You'll find 13 crystals of space group Cm listed below together with their Poisson's ratio, formation energy and shear modulus, each calculated with PBE+D3(BJ) using the unnamed plane-wave code.

\begin{tabular}{lrrr}
\hline
crystal & Poisson's ratio & formation energy (eV/atom) & shear modulus (GPa) \\
\hline
TaBiS4 & 0.296 & -0.6289 & 17.6 \\
Be2I3Br & 0.234 & -0.8917 & 5.9 \\
Zr3Se5S & 0.207 & -1.3989 & 26.7 \\
Zr2HfSe5S & 0.206 & -1.3956 & 26.8 \\
Al2GaIn3Se6 & 0.255 & -0.5145 & 16.8 \\
GaIn3Se4 & 0.265 & -0.4849 & 15.5 \\
In6Te2SeS3 & 0.279 & -0.4419 & 13.9 \\
Zr2Se3S & 0.208 & -1.4267 & 26.6 \\
HfSeS & 0.206 & -1.5094 & 26.8 \\
Mo3Se2S4 & 0.210 & -0.9028 & 42.9 \\
Bi2I5Br & 0.270 & -0.8169 & 5.8 \\
AlGa2In3Se6 & 0.241 & -0.4877 & 18.7 \\
WMoO4 & 0.263 & -1.8996 & 58.9 \\
\hline
\end{tabular}

The formation energy is highest for In6Te2SeS3, at -0.4419 eV/atom, and lowest for WMoO4, at -1.8996 eV/atom. If you compare two crystals, the one with the higher formation energy usually has the lower shear modulus. AlGa2In3Se6 has a higher formation energy than Be2I3Br (-0.4877 eV/atom against -0.8917 eV/atom), but its shear modulus, 18.7 GPa, is higher than that of Be2I3Br, 5.9 GPa. The same happens with GaIn3Se4 and Bi2I5Br. GaIn3Se4 has the higher formation energy, at -0.4849 eV/atom compared with -0.8169 eV/atom, and yet its shear modulus is higher, at 15.5 GPa compared with 5.8 GPa for Bi2I5Br. With a formation energy of -0.8917 eV/atom, Be2I3Br is very close to Mo3Se2S4 at -0.9028 eV/atom. Their shear modulus is another matter, at 5.9 GPa and 42.9 GPa respectively.